Calculated surface energy, band gap and mean nearest-neighbour distance of films with (11-20) faces that contain oxygen

We calculated surface energy, band gap and mean nearest-neighbour distance for 8 films with (11-20) faces that contain oxygen with PBE. The unnamed code was used for all runs. The results are listed below.

```
crystal          crystal structure   film  surface energy (J/m²)  band gap (eV)  mean nearest-neighbour distance (Å)
Zn3GeO4(11-20)                 R3m  8.5 Å                    0.3           0.99                                 1.91
KSbO3(11-20)                   R-3  5.5 Å                    0.5           2.43                                 2.07
InCuO2(11-20)             P6_3/mmc  8.4 Å                    0.8           0.20                                 1.91
In2CO(11-20)                   R3m  5.5 Å                    0.9           0.00                                 2.14
BaSb2O6(11-20)               P-31m  8.1 Å                    1.0           2.09                                 2.04
MgZn2O3(11-20)                P3m1  9.8 Å                    1.0           1.59                                 1.94
InGaZnO4(11-20)                R3m  5.0 Å                    1.1           1.12                                 1.95
ZnAlInO4(11-20)                R3m  4.9 Å                    1.1           1.25                                 1.90
```

We find no clear trend of the mean nearest-neighbour distance with the surface energy in this set. The largest mean nearest-neighbour distance is found for In2CO(11-20), with 2.14 Å. The smallest is found for ZnAlInO4(11-20), with 1.90 Å.